Calculations with RPBE in SIESTA were carried out for 11 crystals that contain aluminium. The resulting effective electron mass, effective hole mass and minimum direct gap are summarized in the table. Prior to these calculations, the structures were relaxed with PBE. No calculation is required for the mean atomic mass, which is determined by the formula.

```
crystal      structure  electron mass (mₑ)  mean atomic mass (u)  hole mass (mₑ)  minimum direct gap (eV)
Al2Ga2InSb5         Cm               0.026                 91.70           0.065                      0.4
Al2Ga5N7          R-3m               0.296                 35.76           0.721                      1.5
Al2AsP              Pm               0.321                 39.96           0.292                      1.5
LuAlSe3           C2/m               0.551                 87.77           0.372                      1.5
Al3GaIn2N6        P31m               0.182                 38.70           0.491                      1.6
Al4GaAs5          Imm2               0.102                 55.23           0.205                      1.6
La2ScAlO6       P4/mmm               0.686                 44.58           0.782                      3.0
HfAl2PbO6         Imm2               1.157                 53.56           1.273                      3.4
LuAl2GaO6           R3               0.364                 39.47           3.073                      3.9
LuYAl2O6         P-3m1               0.394                 41.38           1.221                      3.9
BaHfAl2O6         Imm2               1.661                 46.58           1.270                      3.9
```

Crystals with a larger minimum direct gap tend to have a larger effective hole mass as well. Counter to the trend, Al4GaAs5 shows an effective hole mass of 0.205 mₑ, which is smaller than the 0.721 mₑ found for Al2Ga5N7, even though Al4GaAs5 has the larger minimum direct gap (1.6 eV against 1.5 eV). Values of the effective hole mass range from 0.065 mₑ for Al2Ga2InSb5 to 3.073 mₑ for LuAl2GaO6.